# Computed density of states near the Fermi level and work function for films with (11-20) faces

Below are 7 films with (11-20) faces. For each one the table gives the density of states near the Fermi level and work function, as calculated with AM05 in SIESTA. The structures used here had been relaxed beforehand with a different method, r2SCAN.

| crystal | crystal structure | film | DOS within 0.2 eV of the Fermi level (states/eV per atom) | work function (eV) |
|---|---|---|---|---|
| TaAlSiC(11-20) | R3m | 6.1 Å | 0.42 | 3.80 |
| Ba2N(11-20) | R-3m | 5.9 Å | 0.53 | 0.39 |
| HfMoN2(11-20) | P-6m2 | 5.4 Å | 0.25 | 3.27 |
| Al3CuPt(11-20) | P3m1 | 8.4 Å | 0.28 | 4.46 |
| Ti2GaC(11-20) | P6_3/mmc | 4.6 Å | 0.77 | 3.24 |
| ScCu2N2Cl(11-20) | P-6m2 | 7.9 Å | 0.73 | 4.47 |
| Nb2CS(11-20) | P6_3/mmc | 4.9 Å | 0.52 | 3.83 |

The table spans work function values from 0.39 eV for Ba2N(11-20) up to 4.47 eV for ScCu2N2Cl(11-20). In this table, density of states near the Fermi level and work function show no clear relation to each other.